## Values of distance to the site's neighbours and change in volume per atom in point defects in crystals that contain niobium

The table below lists the distance to the site's neighbours and change in volume per atom of 10 point defects in crystals that contain niobium, all calculated with MACE-MPA-0 in MACE 0.3.16.

| crystal | crystal structure | defect | mean distance to neighbours (Å) | change in volume (%) |
|---|---|---|---|---|
| KNbO3 | R3m | 14.3% Sr | 2.8391 | -0.9 |
| NbCoSb | half-Heusler | Ga-doped, cell of 24 atoms | 2.5835 | -1.2 |
| NbInO4 | P2/c | P-doped, cell of 24 atoms | 2.4091 | 5.1 |
| NbAlO4 | Pbcn | Cl-doped, cell of 48 atoms | 2.4026 | 2.4 |
| Ta2NbN3 | P-6 | 25% Bi | 2.3587 | 5.5 |
| NbN | NiAs type | 12.5% F | 2.3443 | 1.9 |
| Zr3NbC4 | R-3m | Hf-doped, cell of 32 atoms | 2.3279 | -0.3 |
| Ti5Nb2C3N4 | R3m | 8.33% O | 2.2528 | 0.4 |
| Nb4N3 | I4/mmm | Ta-doped, cell of 35 atoms | 2.1525 | 0.0 |
| TaNbC | P3m1 | V-doped, cell of 27 atoms | 2.1190 | -0.9 |

The change in volume per atom ranges from -1.2 % for Ga-doped NbCoSb up to 5.5 % for Ta2NbN3 with 25% Bi. The distance to the site's neighbours does not follow the change in volume per atom in any obvious way in this set.